This table gives calculated ionisation energy, minimum direct gap and electron affinity for 6 films with (110) faces. The method is HSE06@PBE, and the calculations were done in GPAW. Before these calculations, the structures had been relaxed with PBE.

| crystal | crystal structure | film | ionisation energy (eV) | minimum direct gap (eV) | electron affinity (eV) |
|---|---|---|---|---|---|
| ZnO(110) | zinc blende | 9.8 Å | 7.50 | 2.7 | 4.81 |
| ZnTe(110) | zinc blende | 10.9 Å | 5.68 | 2.4 | 3.28 |
| BN(110) | zinc blende | 3.8 Å | 7.19 | 2.2 | 5.26 |
| SiGe(110) | zinc blende | 15.9 Å, H-capped | 4.83 | 1.6 | 3.29 |
| CsKTe3(110) | Cmc2_1 | 13.9 Å | 4.78 | 1.2 | 3.53 |
| InSb(110) | – | 12 Å, Sb at the surface | 4.80 | 0.9 | 3.90 |

At one end of the minimum direct gap column stands ZnO(110) with 2.7 eV. At the other end stands InSb(110) with 0.9 eV. The ionisation energy mostly follows the minimum direct gap. A larger minimum direct gap usually comes with a higher ionisation energy. Not every crystal fits. ZnTe(110) has the larger minimum direct gap (2.4 eV, against 2.2 eV for BN(110)) but the lower ionisation energy (5.68 eV, against 7.19 eV).